### Results for crystals that contain barium: shear modulus, density and bulk modulus

For this table we calculated the shear modulus, density and bulk modulus of 11 crystals that contain barium, using PBE as implemented in the unnamed code.

| crystal | structure | shear modulus (GPa) | density (g/cm³) | bulk modulus (GPa) |
|---|---|---|---|---|
| Ba2TaAlO6 | Fm-3m | 93.3 | 7.4 | 160.34 |
| Ba2TiPbO6 | Fm-3m | 77.6 | 7.2 | 130.58 |
| BaHfSO2 | P4/mmm | 70.3 | 6.9 | 113.10 |
| Ba2ScSbO6 | Fm-3m | 88.8 | 6.3 | 136.11 |
| BaNaTiBiO6 | F-43m | 66.0 | 6.2 | 133.78 |
| Ba3V2O7 | I4/mmm | 59.8 | 6.2 | 111.40 |
| BaSr2Ti3O9 | P-3m1 | 107.1 | 5.3 | 167.77 |
| BaNbSbO6 | P312 | 34.3 | 5.1 | 82.91 |
| KBa4Sb3O | I4/mcm | 16.5 | 4.8 | 25.05 |
| Ba3SrSi8 | R32 | 33.9 | 4.0 | 53.85 |
| BaSrSi4 | C222_1 | 33.0 | 3.8 | 55.31 |

The highest density in this set belongs to Ba2TaAlO6 (7.4 g/cm³). The lowest belongs to BaSrSi4 (3.8 g/cm³). Looking at density and shear modulus side by side, most crystals with a higher density also show a higher shear modulus. An example that goes the other way: the density of BaHfSO2 (6.9 g/cm³) is higher than that of BaSr2Ti3O9 (5.3 g/cm³), and still BaHfSO2 has a lower shear modulus, 70.3 GPa compared with 107.1 GPa. Averaged over the 3 crystals that contain strontium, the density is 4.4 g/cm³. For the remaining crystals it is 6.3 g/cm³.

Keep in mind that these results say nothing about whether each crystal can be made. Some are known only from calculations.